Using SevenNet 0.13.0 at the SevenNet-l3i5 level, we calculated the maximum zone-centre phonon frequency without LO shift and mean nearest-neighbour distance of 9 crystals of two elements. The table summarizes the results.

```
crystal               max. phonon at Γ, no LO shift (cm⁻¹)  mean nearest-neighbour distance (Å)
YMg (CsCl type)                                     180.38                                3.294
NaAs (P4/mmm)                                       197.44                                3.003
Na2Se (antifluorite)                                164.59                                2.964
NiAg (R-3m)                                         227.92                                2.738
TaSi2 (I4/mmm)                                      432.21                                2.669
VW (Cmmm)                                           237.29                                2.649
SmO (rock salt)                                     278.49                                2.483
MnFe3 (Cmmm)                                        254.88                                2.444
RuSi (Pnma)                                         406.91                                2.438
```

At the extremes of maximum zone-centre phonon frequency without LO shift lie TaSi2, with 432.21 cm⁻¹, and Na2Se, with 164.59 cm⁻¹. In most cases, the maximum zone-centre phonon frequency without LO shift is lower where the mean nearest-neighbour distance is larger. TaSi2 departs from this trend: its mean nearest-neighbour distance of 2.669 Å exceeds the 2.444 Å of MnFe3, yet its maximum zone-centre phonon frequency without LO shift of 432.21 cm⁻¹ is higher than the 254.88 cm⁻¹ of MnFe3. TaSi2 (mean nearest-neighbour distance 2.669 Å, maximum zone-centre phonon frequency without LO shift 432.21 cm⁻¹) and VW (mean nearest-neighbour distance 2.649 Å, maximum zone-centre phonon frequency without LO shift 237.29 cm⁻¹) match in mean nearest-neighbour distance but not in maximum zone-centre phonon frequency without LO shift.